## The minimum direct gap and ionisation energy of films that contain indium from calculations

In this section we compare 10 films that contain indium. With PBE+D3(BJ) in VASP, we calculate their minimum direct gap and ionisation energy, which the table lists. The calculations use crystal structures that we relax beforehand with PBE.

| crystal | crystal structure | film | minimum direct gap (eV) | ionisation energy (eV) |
|---|---|---|---|---|
| AlInO3(001) | C2/m | 17.6 Å | 0.974 | 6.283 |
| ZnIn2Se4(101) | I-42m | 5.2 Å | 1.636 | 6.195 |
| ZnAlInO4(11-20) | R3m | 8.2 Å | 1.660 | 6.051 |
| InAgSe2(110) | I-42d | 8.8 Å | 1.032 | 5.615 |
| Al2GaInP4(010) | Cm | 9.9 Å | 1.392 | 5.498 |
| InBP2(11-20) | P3m1 | 3.7 Å | 0.917 | 5.266 |
| In2AsP(11-20) | P3m1 | 10.7 Å | 0.962 | 5.128 |
| In3AsP2(010) | Imm2 | 19.2 Å | 0.572 | 5.006 |
| GaInAs2(11-20) | R3m | 8.4 Å | 0.924 | 4.944 |
| InCu3O2(0001) | R-3m | 13.1 Å | 0.426 | 4.371 |

Most crystals follow one pattern here: the larger the minimum direct gap, the higher the ionisation energy. The trend breaks for ZnAlInO4(11-20) and AlInO3(001). Although the minimum direct gap of ZnAlInO4(11-20) is larger (1.660 eV, compared with 0.974 eV for AlInO3(001)), the ionisation energy of ZnAlInO4(11-20) is lower (6.051 eV, compared with 6.283 eV). The 3 crystals that contain aluminium have a mean minimum direct gap of 1.342 eV, while the others average 0.924 eV. The minimum direct gap ranges from 0.426 eV for InCu3O2(0001) up to 1.660 eV for ZnAlInO4(11-20).